Band gap, surface energy and mean nearest-neighbour distance of films that contain lithium

The table below lists the band gap, surface energy and mean nearest-neighbour distance of 7 films that contain lithium, all calculated with r2SCAN in VASP 6.6.1.

```
crystal,crystal structure,film,band gap (eV),surface energy (J/m²),mean nearest-neighbour distance (Å)
Li2O(111),antifluorite,13.2 Å,3.5,0.663,1.9637
LiHg(110),CsCl type,6.9 Å,0.0,0.569,2.8286
LiPd2Ge(110),Heusler,6.4 Å,0.0,0.934,2.5306
Li2SiO3(110),Cmc2_1,4.7 Å,4.5,1.096,1.6835
Li2CdGe(110),Heusler,6.7 Å,0.0,0.691,2.6864
LiScO2(001),P4_12_12,6.6 Å,3.9,1.349,1.9085
LiCoAs(001),P4/nmm,6.1 Å,0.0,0.432,2.4359
```

Across the table, surface energies run from 0.432 J/m² for LiCoAs(001) to 1.349 J/m² for LiScO2(001). Where the band gap is larger, the surface energy is usually higher too. Li2O(111) and LiPd2Ge(110) do not fit the pattern. The band gap of Li2O(111), 3.5 eV, is larger than that of LiPd2Ge(110), 0.0 eV, but its surface energy is lower: 0.663 J/m² versus 0.934 J/m². Averaged over the 3 crystals that contain oxygen, the surface energy comes to 1.036 J/m². For the others it is 0.656 J/m².